SevenNet-0+D3(BJ) calculations performed in SevenNet provide the density, mean nearest-neighbour distance and formation energy of the 14 crystals that contain bismuth collected here. No calculation is needed for the mean atomic mass, which follows from the composition given by the formula.

```
crystal	mean atomic mass (u)	density (g/cm³)	mean nearest-neighbour distance (Å)	formation energy (eV/atom)
TaNbBi2O8 (P2)	68.32	8.40	2.011	-2.223
Bi3As5O12 (P1)	59.68	6.09	1.853	-1.261
LiBiO2 (I4_1/amd)	61.98	7.90	2.310	-1.508
YBiTe3 (R3m)	136.14	6.79	3.042	-0.816
ScGa2BiO6 (R3)	48.94	7.09	2.008	-2.169
Bi5SbTe6 (P3m1)	161.02	8.05	3.076	-0.194
Bi4BrCl3O4 (Amm2)	90.51	7.86	2.577	-1.428
BiF3 (P6_3/mmc)	66.49	8.56	2.343	-2.431
Bi2Sb2Te3Se3 (Cm)	128.12	7.13	2.925	-0.259
Bi2O3 (Pccn)	93.19	8.99	2.153	-1.295
AlBiO3 (P3m1)	56.79	7.18	2.014	-1.844
BiSbBr6 (C2)	101.27	4.98	2.841	-0.941
BiSb3Te6 (Cm)	133.99	6.97	3.033	-0.173
Bi5SbTe5Se4 (P3m1)	141.37	7.61	2.994	-0.304
```

With -0.173 eV/atom, BiSb3Te6 has the highest formation energy of all entries, whereas the formation energy of BiF3, -2.431 eV/atom, is the lowest. A higher formation energy is, for most entries, accompanied by a higher mean atomic mass. Compared with TaNbBi2O8, Bi3As5O12 combines a higher formation energy (-1.261 eV/atom versus -2.223 eV/atom) with a lower mean atomic mass (59.68 u versus 68.32 u), contrary to the tendency stated above. Among the entries, 5 crystals contain tellurium. Their mean formation energy is -0.349 eV/atom, against -1.678 eV/atom for the rest of the table.